## Calculated band gap and effective hole mass of crystals of space group Cm

I have now computed band gap and effective hole mass for 9 crystals of space group Cm with PBEsol, running Quantum ESPRESSO 7.5, and the results are collected in the following table. Before these calculations, the structures had been relaxed with PBE. Unlike the other columns, the mean atomic mass needs no calculation beyond the formula.

```
crystal      band gap (eV)  hole mass (mₑ)  mean atomic mass (u)
Al6Sb3AsP2           0.312           0.202                    55
ScInN2               1.402           0.673                    47
TaNbAl2O8            3.693           2.875                    38
ZrTiPb2O6            2.779           0.558                    65
ScAlInN3             1.702           0.621                    38
Na2LiC3N3O3          4.451           2.525                    15
ScAl2GaN4            2.851           1.686                    28
MgZn3O4              1.194           0.634                    36
Al6Sb3As2P           0.319           0.186                    59
```

I find the largest effective hole mass for TaNbAl2O8, at 2.875 mₑ, and the smallest effective hole mass for Al6Sb3As2P, at 0.186 mₑ. Broadly, a crystal with a larger effective hole mass also has a larger band gap in these results. The trend does not hold for ScInN2 and ZrTiPb2O6. Although the effective hole mass of ScInN2 is larger (0.673 mₑ compared with 0.558 mₑ), its band gap of 1.402 eV is smaller than the 2.779 eV of ZrTiPb2O6.